### Density, Fermi velocity and lattice parameter c for a set of crystals of space group P2/m

The table lists density, Fermi velocity and lattice parameter c for 16 crystals of space group P2/m, calculated with r2SCAN in the unnamed plane-wave code. The mean atomic mass is given by the formula rather than calculated.

\begin{tabular}{lrrrr}
\hline
crystal & mean atomic mass (u) & density (g/cm³) & mean Fermi velocity (×10⁵ m/s) & c (Å) \\
\hline
ScVMo2 & 71.9 & 7.424 & 4.000 & 5.43 \\
TiTaMo2 & 105.2 & 10.723 & 4.141 & 5.34 \\
TaWMo2 & 139.2 & 14.273 & 7.766 & 5.29 \\
ScNbMo2 & 82.4 & 7.908 & 4.206 & 5.56 \\
AgW3 & 164.8 & 16.954 & 3.862 & 5.40 \\
TiMo3 & 83.9 & 8.922 & 4.735 & 5.17 \\
AgMo3 & 98.9 & 10.270 & 4.014 & 5.51 \\
HfVMo2 & 105.3 & 10.754 & 4.045 & 5.30 \\
HfNbMo2 & 115.8 & 11.042 & 4.538 & 5.45 \\
WMo3 & 117.9 & 12.463 & 7.688 & 5.23 \\
MgNbMo2 & 77.3 & 7.649 & 4.182 & 5.48 \\
LuVMo2 & 104.5 & 10.184 & 3.822 & 5.67 \\
Ta3Ag & 162.7 & 15.191 & 3.773 & 5.52 \\
Nb3Ag & 96.6 & 9.031 & 4.226 & 5.62 \\
Ti2SiGe & 49.1 & 5.373 & 3.717 & 5.72 \\
Al2CuAg & 56.3 & 6.282 & 9.301 & 4.86 \\
\hline
\end{tabular}

Crystals with a higher Fermi velocity tend to have a smaller lattice parameter c. An exception: Nb3Ag has a higher Fermi velocity than AgW3 (4.226 ×10⁵ m/s against 3.862 ×10⁵ m/s), yet its lattice parameter c is larger (5.62 Å against 5.40 Å). Crystals that contain tungsten (3 in the table) average 6.439 ×10⁵ m/s in Fermi velocity, while the others average 4.515 ×10⁵ m/s. The Fermi velocity ranges from 3.717 ×10⁵ m/s for Ti2SiGe to 9.301 ×10⁵ m/s for Al2CuAg.